**Crystals of space group P-62m: volumes per atom**

The volumes per atom in this table were calculated for 12 crystals of space group P-62m with r2SCAN. The calculations were run in the unnamed plane-wave code. The column for mean atomic mass needs no calculation, since it follows from the chemical formula.

\begin{tabular}{lrr}
\hline
crystal & mean atomic mass (u) & volume per atom (Å³) \\
\hline
TaNb2N3 & 68.13 & 10.836 \\
Ca2H3NO6 & 16.10 & 9.636 \\
ScHf5 & 156.23 & 22.538 \\
TaNb5N6 & 60.79 & 10.848 \\
LuInPd & 132.07 & 20.781 \\
ZrHfSn & 129.47 & 22.572 \\
TiReSi & 87.39 & 14.269 \\
Zr3Al3PdRh2 & 74.10 & 17.308 \\
Ba2H3NO6 & 32.31 & 13.238 \\
Sr2H3NO6 & 24.02 & 11.166 \\
Ge & 72.63 & 18.854 \\
ScPdSi & 59.82 & 16.349 \\
\hline
\end{tabular}

ZrHfSn shows the largest volume per atom in the table (22.572 Å³), while the smallest belongs to Ca2H3NO6 (9.636 Å³). Where the volume per atom is larger, the mean atomic mass is mostly higher as well.

Not every pair follows the pattern. For Ba2H3NO6 and TaNb2N3, the volumes per atom are 13.238 Å³ and 10.836 Å³, so Ba2H3NO6 has the larger volume per atom, yet the mean atomic masses are 32.31 u and 68.13 u, and the mean atomic mass of Ba2H3NO6 is the lower one. For the 5 crystals in the table that contain nitrogen, the mean volume per atom comes to 11.145 Å³. The remaining crystals have a mean of 18.953 Å³.